## Density of states near the Fermi level and distance to the site's neighbours: results for point defects in crystals that contain nitrogen

The table below lists density of states near the Fermi level and distance to the site's neighbours for 8 point defects in crystals that contain nitrogen, calculated with PBEsol in Quantum ESPRESSO.

| crystal | crystal structure | defect | DOS within 0.4 eV of the Fermi level (states/eV per atom) | mean distance to neighbours (Å) |
|---|---|---|---|---|
| WMo3N4 | P-6m2 | 25% O | 0.477 | 2.391 |
| Zr4TiN5 | R-3m | 20% S | 0.415 | 2.633 |
| Ti3N2 | R-3c | 12.5% C | 0.541 | 2.101 |
| Ti2CN | R-3m | Mo-doped, cell of 28 atoms | 0.310 | 2.150 |
| WN | WC type | 12.5% Mo | 0.502 | 2.198 |
| Zr4CN3 | R-3m | 16.7% O | 0.320 | 2.309 |
| ZrN | rock salt | 25% C | 0.285 | 2.290 |
| TaWN2 | Pmm2 | 25% F | 0.502 | 2.362 |

No clear link between distance to the site's neighbours and density of states near the Fermi level appears in these data. Of the crystals, 3 contain zirconium. Their density of states near the Fermi level averages 0.340 states/eV per atom, against 0.466 states/eV per atom for the remainder.